**Computed minimum direct gaps of crystals that contain selenium**

Listed: 13 crystals that contain selenium, with their minimum direct gaps from PBE0@PBE calculations in GPAW. Before these calculations, the structures had been relaxed with PBEsol. Mean atomic mass: taken from the formula, not from the calculations.

```
crystal	mean atomic mass (u)	minimum direct gap (eV)
KLiTaNbSe6 (R3)	79.4	1.81
BeCd2Se3 (I-4m2)	78.5	2.71
Mg3HgSe4 (P-43m)	73.7	3.03
MgCd2Se3 (Imm2)	81.0	2.74
Ge3TeSeS (P3m1)	76.1	1.06
RbLiSe (P4/nmm)	57.1	4.16
Mg2ZnCdSe4 (P3m1)	67.8	2.93
Ca4Te3Se (Pm-3m)	77.8	3.13
Zn3Se2S (Imm2)	64.4	3.33
Pb2SeS (P2/m)	131.4	1.15
MgZn2Te2Se (Imm2)	81.5	2.78
In2Se3 (Imm2)	93.3	1.74
SrLi4Se2Br2 (P4/mmm)	48.1	4.54
```

In most cases, the crystal with the higher mean atomic mass has the smaller minimum direct gap. Counterexample: MgZn2Te2Se and Ge3TeSeS. Mean atomic mass: 81.5 u and 76.1 u. Minimum direct gap: 2.78 eV and 1.06 eV. So MgZn2Te2Se has the higher mean atomic mass and yet the larger minimum direct gap. Minimum direct gap: maximum 4.54 eV (SrLi4Se2Br2), minimum 1.06 eV (Ge3TeSeS).